I have now computed bulk modulus, Young's modulus and density for 15 crystals of space group Cm with PET-OMAD-S, running UPET, and the results are collected in the following table.

```
crystal	bulk modulus (GPa)	Young's modulus (GPa)	density (g/cm³)
TaNb2W3C5	308.9	415.8	13.164
TaNb3As2N2	222.1	328.3	9.585
WMo2Si5Ge	201.0	371.6	8.014
Bi3SbTe5Se	29.5	40.0	7.564
MgHg3Se2S2	52.4	38.6	6.699
ZnCdHgTe3	42.9	41.4	6.555
Ga3In3Sb5N	51.5	60.0	5.898
Sc2Sb2Te5Se	24.3	40.2	5.889
Ga7Sb4As3	52.7	77.8	5.498
AlIn2As2N	76.4	90.3	5.451
Ga5In2Sb5P2	50.6	66.9	5.429
AlGa2In2SbAs4	56.2	73.5	5.224
Ti2TaNbAl8	118.3	180.2	5.161
TiTaNbAl9	112.8	207.5	5.007
In3B3As2P4	80.5	109.3	4.809
```

Among these results, MgHg3Se2S2 has the lowest Young's modulus (38.6 GPa) and TaNb2W3C5 the highest Young's modulus (415.8 GPa). As far as I can see, the bulk modulus tends to follow the Young's modulus: where the Young's modulus is higher, the bulk modulus is usually higher too. I note an exception in ZnCdHgTe3 compared with MgHg3Se2S2: its Young's modulus is higher (41.4 GPa versus 38.6 GPa), while its bulk modulus is lower (42.9 GPa versus 52.4 GPa).